# Crystals that contain antimony: density and mean nearest-neighbour distance

Using PET-MAD-S 1.6+D3(BJ) in UPET 0.3.1, we calculated the density and mean nearest-neighbour distance of 7 crystals that contain antimony, and the results are listed below. Unlike the other columns, the mean atomic mass comes straight from the formula rather than from the calculations.

```
crystal   structure  mean atomic mass (u)  density (g/cm³)  mean nearest-neighbour distance (Å)
B4SbP3        P-43m                 32.24            4.144                                 2.01
AlInSbAs        R3m                 84.62            4.942                                 2.54
GaInSbP        Pmm2                 84.32            5.266                                 2.55
AlGa3Sb4      P-43m                 90.40            5.250                                 2.65
AlIn2Sb3       P3m1                103.65            5.289                                 2.73
BiSb            R3m                165.37            8.258                                 2.98
BiSb3Te6         Pm                133.99            6.652                                 3.01
```

Of all entries, BiSb3Te6 has the largest mean nearest-neighbour distance at 3.01 Å, and B4SbP3 has the smallest mean nearest-neighbour distance at 2.01 Å. There is a general tendency for the mean nearest-neighbour distance to be larger in crystals whose mean atomic mass is higher. Counterexample: AlInSbAs, mean atomic mass 84.62 u, mean nearest-neighbour distance 2.54 Å, against GaInSbP, mean atomic mass 84.32 u, mean nearest-neighbour distance 2.55 Å. The mean atomic mass is higher for AlInSbAs, the mean nearest-neighbour distance smaller.